Crystals that contain lanthanum and their calculated volume per atom and maximum atomic spin moment

The following table gives volume per atom and maximum atomic spin moment for 12 crystals that contain lanthanum. The values were obtained from PBE+U calculations performed with VASP 6.6.1. The mean atomic mass is not a calculated result but follows directly from the chemical formula.

```
crystal               volume per atom (Å³)  mean atomic mass (u)  max. spin moment of an atom (μB)
LaMn4Co3O12 (Im-3)                    10.5                    36                               3.8
LiLa4VO8 (Cmmm)                       13.6                    53                               1.8
BaLa2Co2O7 (Cmcm)                     13.4                    54                               2.9
La3Ni2O7 (Cmcm)                       12.9                    54                               1.6
LaEuGa7Ni (P4mm)                      20.0                    84                               6.7
Li2La2Cr3O10 (Immm)                   11.2                    36                               2.1
SrLaFeO4 (Cmcm)                       13.9                    49                               4.2
KLaV2O7 (P4/mmm)                      13.6                    36                               0.0
LaMn2F11 (I4/mcm)                     14.3                    33                               3.0
LiLaMn2O6 (Pmc2_1)                    11.0                    35                               3.2
BaLaNiO4 (Cmcm)                       14.2                    57                               1.5
La2Y2Ni3O10 (I4/mmm)                  11.8                    47                               1.6
```

Among the crystals listed, LaEuGa7Ni has the largest maximum atomic spin moment (6.7 μB) and KLaV2O7 the smallest (0.0 μB). For these crystals, mean atomic mass and maximum atomic spin moment vary largely independently of one another. Whether all of these crystals can be made is not addressed by calculations of this type, and some of them are purely hypothetical.